**Defect formation energy, maximum shift of a host atom, gap between filled and empty levels and outward shift of the neighbours of point defects in crystals that contain selenium**

The table lists the defect formation energy, maximum shift of a host atom, gap between filled and empty levels and outward shift of the neighbours of 6 point defects in crystals that contain selenium, calculated with PBEsol in VASP.

```
crystal       crystal structure                                                    defect  defect formation energy (eV)  max. shift of a host atom (Å)  gap between filled and empty levels (eV)  mean outward shift of neighbours (Å)
Ge3Sn2Te2Se3                 Cm         Te-on-Sn antisite (6-fold site), cell of 30 atoms                          1.62                           0.25                                       0.0                                  0.08
Sn2Pb3Te4Se                 R3m         Se-on-Sn antisite (site 2 of 2), cell of 30 atoms                          1.59                           0.18                                       0.1                                  0.00
BiSbTe2Se                     –  Se-on-Te antisite (site 1 of 4), sheet, cell of 20 atoms                         −0.17                           0.05                                       0.7                                 −0.03
VCu3Se4                   P-43m                              Cu vacancy, cell of 31 atoms                          1.07                           0.11                                       0.0                                 −0.11
Cd2TeSe                     R3m                       Se-on-Te antisite, cell of 28 atoms                         −0.41                           0.13                                       0.2                                 −0.13
Zn3Te2Se                   P3m1                Zn vacancy (site 4 of 6), cell of 35 atoms                          1.91                           0.27                                       0.0                                 −0.24
```

Crystals with a larger gap between filled and empty levels tend to have a lower defect formation energy. The tendency does not hold for the Se-on-Sn antisite in Sn2Pb3Te4Se and the Cu vacancy in VCu3Se4. Although the Se-on-Sn antisite in Sn2Pb3Te4Se has a larger gap between filled and empty levels, 0.1 eV compared with 0.0 eV, its defect formation energy of 1.59 eV is higher than the 1.07 eV of the Cu vacancy in VCu3Se4.